Elastic constant C33, density, elastic constant C13 and density of states near the Fermi level in crystals of space group P3m1

I ran PBEsol calculations in VASP 6.6.1 for 12 crystals of space group P3m1, and the table collects the resulting elastic constant C33, density, elastic constant C13 and density of states near the Fermi level.

```
crystal     C33 (GPa)  density (g/cm³)  C13 (GPa)  DOS within 0.2 eV of the Fermi level (states/eV per atom)
AlSb2P2N           92              4.6      27.82                                                      0.280
GaB2As2P          263              4.8      64.51                                                      0.141
InB2As3             8              5.6      40.93                                                      0.312
GaIn2Te2Se         67              6.7      39.27                                                      0.389
NbVBC             473              6.7     190.88                                                      0.456
TiMoN             443              7.3     158.94                                                      0.398
V2WCN2            908              9.9     151.36                                                      0.246
InNiAg            189             10.0      87.15                                                      0.484
In2Ni2Au          260             10.9      74.06                                                      0.519
AlCuPt            310             11.4     124.58                                                      0.446
AlCuAgIr          295             11.4     106.33                                                      0.400
CdAu3Pb           120             14.1      68.18                                                      0.292
```

Crystals with a higher elastic constant C33 mostly turn out to have a higher elastic constant C13 as well. AlSb2P2N and InB2As3 break the pattern. With 92 GPa, AlSb2P2N has the higher elastic constant C33 (against 8 GPa for InB2As3), while its elastic constant C13 of 27.82 GPa is lower than the 40.93 GPa of InB2As3. I found another exception in GaB2As2P and InNiAg. Although GaB2As2P has the higher elastic constant C33 of the two, 263 GPa versus 189 GPa, its elastic constant C13 is lower: 64.51 GPa against 87.15 GPa for InNiAg. The 3 crystals that contain nitrogen have a mean elastic constant C33 of 481 GPa, the others one of 221 GPa. Of all the crystals in the table, V2WCN2 has the highest elastic constant C33, 908 GPa. The lowest elastic constant C33, 8 GPa, belongs to InB2As3.